**Computed formation energy, elastic constant C11 and volume per atom of crystals that contain gold**

For 10 crystals that contain gold we compute the formation energy, elastic constant C11 and volume per atom with PET-OMAD-S in UPET. The table gives the values. Unlike the other columns, the mean atomic mass results from the formula alone.

```
crystal             formation energy (eV/atom)  C11 (GPa)  mean atomic mass (u)  volume per atom (Å³)
Nb7Au (Im-3m)                          -0.0398      223.7                 105.9                  17.4
Zn4GaAuOs2 (R-3m)                       0.2615      244.5                 113.6                  14.0
TiGaAu2 (Heusler)                      -0.3578      135.7                 127.9                  16.2
Ag3Au (Cu3Au type)                     -0.0404      161.5                 130.1                  16.6
InAg4Au2Sn (P3m1)                       0.0399      113.5                 132.4                  18.5
AgAuSn (R3m)                            0.0469       78.9                 141.2                  19.7
InAu2Sb3 (P3m1)                         0.1422       75.3                 145.7                  30.2
Lu4Ag2AuRu (R-3m)                      -0.5262      144.3                 151.7                  20.5
LaAu (CsCl type)                       -0.8484       87.3                 167.9                  25.9
InAu2 (P6_3/mmc)                       -0.0986      102.2                 169.6                  18.7
```

- Zn4GaAuOs2 gives the highest elastic constant C11, 244.5 GPa. At the other end, InAu2Sb3 gives 75.3 GPa.
- Sorting by elastic constant C11, we find that the volume per atom mostly falls as the elastic constant C11 rises.
- A case that does not fit is the comparison of Nb7Au (elastic constant C11 223.7 GPa, volume per atom 17.4 Å³) with TiGaAu2 (elastic constant C11 135.7 GPa, volume per atom 16.2 Å³), where the higher elastic constant C11 is accompanied by a larger volume per atom.
- A further exception appears for Lu4Ag2AuRu and InAg4Au2Sn. Although Lu4Ag2AuRu has the higher elastic constant C11, with 144.3 GPa against 113.5 GPa for InAg4Au2Sn, the calculation gives Lu4Ag2AuRu a volume per atom of 20.5 Å³, which is larger than the 18.5 Å³ of InAg4Au2Sn.
- Grouping the 3 crystals that contain indium gives a mean elastic constant C11 of 97.0 GPa. Outside this group the mean is 153.7 GPa.